**Calculated minimum optical phonon frequency, mean nearest-neighbour distance and maximum zone-centre phonon frequency without LO shift for crystals of space group Pmn2_1 that contain silicon**

The table below lists 9 crystals of space group Pmn2_1 that contain silicon with their minimum optical phonon frequency, mean nearest-neighbour distance and maximum zone-centre phonon frequency without LO shift, all calculated with PET-OMAD-S in UPET 0.3.1.

```
crystal  min. optical phonon at Γ (cm⁻¹)  mean nearest-neighbour distance (Å)  max. phonon at Γ, no LO shift (cm⁻¹)
PtIrSi2                               59                                2.401                                439.08
AgIrSi2                               77                                2.408                                390.54
TiPtSi2                               99                                2.499                                383.46
ZrTiSi2                              154                                2.524                                426.93
TaPtSi2                               51                                2.524                                400.43
Pt2SiSn                               52                                2.531                                376.65
TiPdSi2                               97                                2.537                                392.59
ZrPtSi2                              102                                2.571                                371.16
HfPtSi2                               88                                2.573                                369.41
```

There is a general tendency for the mean nearest-neighbour distance to be smaller in crystals whose maximum zone-centre phonon frequency without LO shift is higher. Compare ZrTiSi2 with AgIrSi2. Although the maximum zone-centre phonon frequency without LO shift of ZrTiSi2 (426.93 cm⁻¹) is higher than that of AgIrSi2 (390.54 cm⁻¹), the mean nearest-neighbour distance of ZrTiSi2 (2.524 Å) is larger than that of AgIrSi2 (2.408 Å). We see the same kind of departure when comparing TiPdSi2 with TiPtSi2. Here TiPdSi2 has the higher maximum zone-centre phonon frequency without LO shift, 392.59 cm⁻¹ as opposed to 383.46 cm⁻¹, and yet its mean nearest-neighbour distance (2.537 Å) is larger than that of TiPtSi2 (2.499 Å). HfPtSi2 has the largest mean nearest-neighbour distance of the table, 2.573 Å. At the other end is PtIrSi2, with 2.401 Å. For TiPtSi2 2.499 Å, ZrPtSi2 2.571 Å, HfPtSi2 2.573 Å, which differ only in one element from the same group, the mean nearest-neighbour distance increases from each crystal to the next.